Listed below are the band gaps of 12 crystals that contain sulfur. The numbers come from calculations with PBE as the method and GPAW 26.7.0 as the code. Before these calculations, the crystal structures had been relaxed with LDA. The column of mean atomic mass comes from the formula, not from the calculations.

| crystal | structure | mean atomic mass (u) | band gap (eV) |
|---|---|---|---|
| RbNa5S6 | Amm2 | 32.7 | 0.808 |
| MgMn2S4 | spinel | 37.5 | 0.000 |
| FeS2 | Pnnm | 40.0 | 1.014 |
| Zn8SeS7 | P3m1 | 51.7 | 1.844 |
| HfNbV2S8 | P2/m | 52.5 | 0.000 |
| FeAsS | P2_1/c | 54.3 | 0.821 |
| Zn4SeS3 | P3m1 | 54.6 | 1.831 |
| TaVS5 | Pmm2 | 56.0 | 0.000 |
| HfV2WS8 | P2/m | 60.1 | 0.000 |
| Cs2RbTaS8 | I-42m | 65.7 | 0.947 |
| Na4Ag4TeSe2S | I4mm | 70.1 | 0.270 |
| SnPbTeS | Pmm2 | 121.4 | 0.000 |

In these data the mean atomic mass does not follow the band gap in any evident way. A mean band gap of 1.315 eV is found for the 3 crystals that contain selenium, compared with 0.399 eV for all others.